Crystals of four elements: band gap on the k-point mesh and formation energy

For 11 crystals of four elements, the band gap on the k-point mesh and formation energy were calculated with PBE+U, using VASP 6.6.1, and the results are collected in the table. Gaps under 0.1 eV are given as zero.

| crystal | structure | gap on the k-point mesh (eV) | formation energy (eV/atom) |
|---|---|---|---|
| Na2CoNiO3 | C2/c | 1.45 | −1.35 |
| FeAgGeO4 | P6_222 | 1.72 | −1.50 |
| KNiAsO4 | R-3 | 3.14 | −1.81 |
| Li4FeOsO6 | C2 | 0.65 | −1.98 |
| CsRb2V3O6 | P1 | 1.14 | −2.12 |
| MnTlCu2F7 | C2/c | 0.84 | −2.20 |
| YMnWO6 | C2/c | 1.57 | −2.70 |
| MnZn2CrF10 | P2_1/c | 1.58 | −2.75 |
| Sr2Ti4Fe2O13 | C2/m | 2.48 | −3.08 |
| KMnAl10O17 | R3m | 0.00 | −3.22 |
| CsHfCoF7 | Cmcm | 3.21 | −3.43 |

The formation energy and the band gap on the k-point mesh show no clear relation in this table. Of all crystals in the table, Na2CoNiO3 has the highest formation energy, at −1.35 eV/atom, and CsHfCoF7 the lowest, at −3.43 eV/atom.